### Mean nearest-neighbour distances of crystals that contain germanium

Using LDA in GPAW, we calculated the mean nearest-neighbour distances of 15 crystals that contain germanium, and the results are listed below. The mean atomic mass is not a calculated result. It follows directly from the formula.

```
crystal               mean nearest-neighbour distance (Å)  mean atomic mass (u)
SiGe5Sn2 (P3m1)                                     2.468                 78.58
Ge3Sn (R3m)                                         2.486                 84.15
ZnGeP2 (I-42d)                                      2.318                 49.99
Ge3N4 (I-43d)                                       1.843                 39.13
Si5Ge3 (Cm)                                         2.360                 44.79
NbGe2B (P3m1)                                       2.275                 62.24
Hg2GeSe4 (I-4)                                      2.454                112.81
ScAgGe (P-62m)                                      2.650                 75.15
GeSn5C4 (Imm2)                                      2.166                 71.42
GeSn5Pb4 (Imm2)                                     2.785                149.50
GeSn (P2/c)                                         2.713                 95.67
Si4GeSn (C222_1)                                    2.403                 50.61
Be2Ge (antifluorite)                                2.294                 30.22
Si5Ge2Pb5 (P3m1)                                    2.578                110.14
TiGe (NiAs type)                                    2.571                 60.25
```

At the top end of the mean nearest-neighbour distance range sits GeSn5Pb4 with 2.785 Å, and at the bottom end sits Ge3N4 with 1.843 Å. A higher mean atomic mass mostly comes with a larger mean nearest-neighbour distance in this table, though not in every case. Exceptions exist. For Hg2GeSe4, the mean atomic mass is 112.81 u and the mean nearest-neighbour distance 2.454 Å, for ScAgGe they are 75.15 u and 2.650 Å, so the mean atomic mass of Hg2GeSe4 is higher while its mean nearest-neighbour distance is smaller.